Mean nearest-neighbour distance and surface energy for a set of films that contain titanium

The table below lists the mean nearest-neighbour distance and surface energy of 10 films that contain titanium, calculated with PET-OMAD-S in UPET.

| crystal | crystal structure | film | mean nearest-neighbour distance (Å) | surface energy (J/m²) |
|---|---|---|---|---|
| Ti3CN2(001) | I4/mmm | 19.1 Å | 2.09 | 1.3 |
| Ti2CuAu(110) | P4mm | 6.8 Å | 2.58 | 1.8 |
| TiTaRu2(110) | P4/mmm | 8.8 Å | 2.61 | 2.4 |
| Zr2HfTiN2(010) | Amm2 | 7.7 Å | 2.15 | 2.2 |
| Ti2PN(11-20) | R-3m | 9.5 Å | 2.16 | 1.9 |
| TiNbC2(11-20) | R-3m | 6.2 Å | 2.05 | 3.6 |
| HfTiN2(110) | P4/mmm | 4.3 Å | 2.10 | 1.4 |
| TiAl2N3(010) | Pmmn | 6.1 Å | 2.01 | 1.5 |
| Ti4CN(100) | I-4m2 | 4.2 Å | 2.04 | 2.0 |
| TiCrC2(11-20) | R-3m | 7.3 Å | 1.96 | 3.0 |

In this table, the surface energy and the mean nearest-neighbour distance show no clear relation to each other. For the 6 crystals in the table that contain nitrogen, the mean surface energy comes to 1.7 J/m². The remaining crystals have a mean of 2.7 J/m². The surface energy is highest for TiNbC2(11-20) and lowest for Ti3CN2(001), with values of 3.6 J/m² and 1.3 J/m².